# Crystals of the Cu3Au type: Fermi velocity, maximum zone-centre phonon frequency without LO shift, minimum optical phonon frequency and lattice parameter a

The table lists the Fermi velocity, maximum zone-centre phonon frequency without LO shift, minimum optical phonon frequency and lattice parameter a of 6 crystals of the Cu3Au type, calculated with AM05 in SIESTA.

```
crystal	mean Fermi velocity (×10⁵ m/s)	max. phonon at Γ, no LO shift (cm⁻¹)	min. optical phonon at Γ (cm⁻¹)	a (Å)
NbCo3	2.541	276.37	197	3.5885
Ni3Ge	1.620	301.69	176	3.5272
ZnAl3	14.592	332.17	155	3.9471
Zr3Ag	2.812	201.20	119	4.3535
ZnPt3	4.534	205.53	118	3.8669
YSn3	7.428	153.40	75	4.6529
```

Where the minimum optical phonon frequency is higher, the maximum zone-centre phonon frequency without LO shift is mostly higher too. NbCo3 and ZnAl3 go against this: NbCo3 has the higher minimum optical phonon frequency (197 cm⁻¹ against 155 cm⁻¹), yet its maximum zone-centre phonon frequency without LO shift is lower (276.37 cm⁻¹ against 332.17 cm⁻¹). The highest maximum zone-centre phonon frequency without LO shift belongs to ZnAl3 (332.17 cm⁻¹) and the lowest to YSn3 (153.40 cm⁻¹).